This table holds calculated elastic constant C11, bulk modulus and mean nearest-neighbour distance for 11 crystals that contain carbon. The method was PET-OMat-S, and the program UPET. Mean atomic masses follow from the formulas alone and are not part of the computed results.

| crystal | structure | mean atomic mass (u) | C11 (GPa) | bulk modulus (GPa) | mean nearest-neighbour distance (Å) |
|---|---|---|---|---|---|
| Ta2MoC3 | I4/mmm | 82.31 | 575.40 | 306 | 2.192 |
| ZrTaC2 | P-3m1 | 74.05 | 490.00 | 259 | 2.278 |
| Ta3Mo3Si2C4 | P3m1 | 77.91 | 398.91 | 247 | 2.247 |
| HfSi2C3 | I-4m2 | 45.12 | 365.84 | 180 | 1.961 |
| TaSiC2 | R3m | 58.26 | 353.54 | 193 | 1.971 |
| Zr2Nb4C3 | P-3m1 | 65.57 | 334.51 | 179 | 2.228 |
| NbWSi2C4 | P3m1 | 47.62 | 325.15 | 202 | 1.948 |
| GeSnC6 | P-42m | 32.93 | 321.69 | 217 | 1.774 |
| Fe3HgC | Pm-3m | 76.03 | 283.13 | 171 | 2.110 |
| ZrNbSiC | R3m | 56.06 | 233.62 | 156 | 2.366 |
| ScZn3C2 | P6/mmm | 44.19 | 136.49 | 125 | 2.337 |

The elastic constant C11 ranges from 136.49 GPa for ScZn3C2 to 575.40 GPa for Ta2MoC3. In general, the bulk modulus is higher where the elastic constant C11 is higher. An exception is found in HfSi2C3 and GeSnC6: the elastic constant C11 of HfSi2C3 is higher (365.84 GPa against 321.69 GPa), but its bulk modulus of 180 GPa is lower than the 217 GPa of GeSnC6. The mean elastic constant C11 is 454.46 GPa among the 4 crystals that contain tantalum and 285.78 GPa among the remainder.